Density of states near the Fermi level and work function across films with (111) faces

We calculate the density of states near the Fermi level and work function of 6 films with (111) faces with PBE, using GPAW 26.7.0, and collect the results below. A prior LDA relaxation fixes the structures used here.

```
crystal	crystal structure	film	DOS within 0.2 eV of the Fermi level (states/eV per atom)	work function (eV)
In(111)	fcc	10.7 Å	0.39	3.717
Al2Ru(111)	antifluorite	13.3 Å	0.39	4.465
Mg3Cd(111)	Cu3Au type	10.0 Å	0.46	3.900
Al9Co5Ag6(111)	–	11 Å, Ag at the surface	0.47	4.745
Al3Co(111)	–	11 Å, Al at the surface	0.47	4.252
Al9Co5Sb6(111)	–	11 Å, Sb at the surface	0.59	3.623
```

We see no clear trend linking the density of states near the Fermi level to the work function in these data. At 4.745 eV, the work function of Al9Co5Ag6(111) is the largest in the set. Al9Co5Sb6(111) has the smallest, 3.623 eV.